Computed change in volume per atom, density of states near the Fermi level and distance to the site's neighbours of selected point defects in crystals that contain molybdenum

This table collects calculated change in volume per atom, density of states near the Fermi level and distance to the site's neighbours for 11 point defects in crystals that contain molybdenum. All values come from r2SCAN calculations carried out in GPAW 26.7.0.

```
crystal     crystal structure                      defect  change in volume (%)  DOS within 0.4 eV of the Fermi level (states/eV per atom)  mean distance to neighbours (Å)
MoB2                 P6_3/mmc                     12.5% C                 -0.80                                                      0.407                            1.702
W3Mo2P3C2                P3m1                      25% Ta                  0.96                                                      0.326                            2.420
TiTaMo2Si8               C222                    12.5% Ga                  1.22                                                      0.343                            2.681
TiMoN2                    P-6                    16.7% Nb                  0.65                                                      0.160                            2.148
W3Mo5N8                  P3m1                     12.5% O                  0.78                                                      0.433                            2.294
TiNb2Mo2N5               P3m1                       25% V                 -1.37                                                      0.311                            2.118
BaMoO3       cubic perovskite                     16.7% N                 -0.10                                                      0.353                            1.922
Mo                        bcc  Pb-doped, cell of 32 atoms                  1.27                                                      0.578                            2.837
MoN                    P6_3mc                    12.5% Se                  8.90                                                      0.408                            2.424
MoH                  P4_2/mmc                       25% F                 12.36                                                      0.458                            2.175
NbMo                CsCl type                      25% Hf                  1.78                                                      0.974                            2.805
```

The change in volume per atom is largest for MoH with 25% F and smallest for TiNb2Mo2N5 with 25% V, the two values being 12.36 % and -1.37 %. On the whole, the change in volume per atom is larger where the distance to the site's neighbours is larger. Compared with MoH with 25% F, TiTaMo2Si8 with 12.5% Ga has the larger distance to the site's neighbours (2.681 Å against 2.175 Å) and yet the smaller change in volume per atom (1.22 % against 12.36 %). A further exception is found in Pb-doped Mo and MoN with 12.5% Se. Although the distance to the site's neighbours of Pb-doped Mo is larger, at 2.837 Å compared with 2.424 Å, its change in volume per atom (1.27 %) is smaller than that of MoN with 12.5% Se (8.90 %). With a distance to the site's neighbours of 2.148 Å, TiMoN2 with 16.7% Nb nearly matches MoH with 25% F (2.175 Å). Its change in volume per atom of 0.65 %, however, is clearly different from the 12.36 % of MoH with 25% F.